## Crystals that contain arsenic: formation energy and Fermi velocity

This table holds calculated formation energy and Fermi velocity for 11 crystals that contain arsenic. The method was LDA, run in SIESTA 5.4.2.

| crystal | structure | formation energy (eV/atom) | mean Fermi velocity (×10⁵ m/s) |
|---|---|---|---|
| NiAgAsCl | R3m | -0.192 | 3.132 |
| Nb2AsP | Imm2 | -0.923 | 3.307 |
| TaAsI | P3m1 | -0.380 | 4.205 |
| YAlAs2 | P4/mmm | -0.808 | 6.038 |
| InIrAs | half-Heusler | 0.020 | 6.232 |
| InBAsN | Pmm2 | -0.283 | 6.416 |
| CdSnAs2 | R-3m | -0.018 | 8.046 |
| InTlAs2 | P4/mmm | 0.101 | 8.060 |
| GaAs | NiAs type | -0.029 | 9.022 |
| GePbAsP | R3m | 0.156 | 9.086 |
| GePbSbAs | R3m | 0.121 | 10.420 |

- GePbAsP has the highest formation energy in the table, at 0.156 eV/atom. Nb2AsP has the lowest formation energy, at -0.923 eV/atom.
- Here formation energy and Fermi velocity mostly rise together. A higher formation energy usually comes with a higher Fermi velocity.
- Compare NiAgAsCl and YAlAs2. NiAgAsCl has the higher formation energy, -0.192 eV/atom against -0.808 eV/atom. But its Fermi velocity, 3.132 ×10⁵ m/s, is lower than the 6.038 ×10⁵ m/s of YAlAs2.
- Likewise, compare InIrAs with GaAs. With 0.020 eV/atom, InIrAs has the higher formation energy, while GaAs has -0.029 eV/atom. Still, the Fermi velocity of InIrAs is lower: 6.232 ×10⁵ m/s, whereas GaAs has 9.022 ×10⁵ m/s.

These results say nothing about whether each crystal can actually be made. Some of them exist only on paper.